These are my PBE results from CP2K 2026.2 for 11 point defects in crystals that contain bismuth, listing the maximum atomic spin moment and maximum gap near the Fermi level of each. For the structures I used PBEsol relaxations done in advance, with a different method from the one used here.

```
crystal    crystal structure                                             defect  max. spin moment of an atom (μB)  max. gap near the Fermi level (eV)
MnBi2Se4                C2/m  Mn-on-Bi antisite (6-fold site), cell of 28 atoms                             4.602                               0.353
Bi2Te3                     –                                    7.14% Si, sheet                             0.157                               0.481
BiFeO3                   R3c                         Mn-doped, cell of 30 atoms                             3.888                               0.634
GeBi2Te4                   –                  Cd-doped, sheet, cell of 28 atoms                             0.111                               0.661
AlFeBi2O6                 R3                         Cd-doped, cell of 40 atoms                             3.901                               0.839
Ag2BiO3                   Pc         Bi vacancy (site 2 of 2), cell of 23 atoms                             0.180                               1.229
Na3BiO4                 Cmmm   12.5% N, −0.8% biaxial strain in the (001) plane                             0.906                               1.499
Li2NbBiO6                 R3                         Hf-doped, cell of 40 atoms                             0.132                               1.717
BiBrO                      –                  Pb-doped, sheet, cell of 24 atoms                             0.237                               1.937
ScAlBi2O6                R-3                         Pb-doped, cell of 40 atoms                             0.262                               2.051
AlBiO3                   R3c                         Cd-doped, cell of 40 atoms                             0.204                               2.446
```

Cd-doped AlBiO3 has the largest maximum gap near the Fermi level in the table at 2.446 eV, and the Mn-on-Bi antisite in MnBi2Se4 has the smallest maximum gap near the Fermi level at 0.353 eV. In this set, the maximum atomic spin moment and the maximum gap near the Fermi level don't seem to be connected in any obvious way. The mean maximum gap near the Fermi level is 1.544 eV among the 8 crystals that contain oxygen, against 0.498 eV among those that don't.